For 6 crystals of three elements, the band gaps were calculated with LDA using the unnamed plane-wave code. The results are collected in the following table. The mean atomic mass is not a product of the calculations. It is fixed by the chemical formula.

```json
[
  {"crystal": "ZnSO4 (F-43m)", "mean atomic mass (u)": 26.91, "band gap (eV)": 4.73},
  {"crystal": "SrWO4 (I4_1/a)", "mean atomic mass (u)": 55.91, "band gap (eV)": 4.42},
  {"crystal": "RbCaH3 (P4/mmm)", "mean atomic mass (u)": 25.71, "band gap (eV)": 2.69},
  {"crystal": "CaTiO3 (Imma)", "mean atomic mass (u)": 27.19, "band gap (eV)": 2.28},
  {"crystal": "CdGeAs2 (chalcopyrite)", "mean atomic mass (u)": 83.72, "band gap (eV)": 0.11},
  {"crystal": "In2Ni3S2 (R-3m)", "mean atomic mass (u)": 67.12, "band gap (eV)": 0.00}
]
```

ZnSO4 shows the largest band gap, 4.73 eV, whereas In2Ni3S2 shows the smallest, 0.00 eV. A larger band gap generally goes together with a lower mean atomic mass in this table. ZnSO4 and RbCaH3 run against this tendency. ZnSO4 has the larger band gap of the two (4.73 eV against 2.69 eV), yet its mean atomic mass is higher (26.91 u against 25.71 u). The 3 crystals that contain oxygen have a mean band gap of 3.81 eV, the remaining ones a mean of 0.93 eV.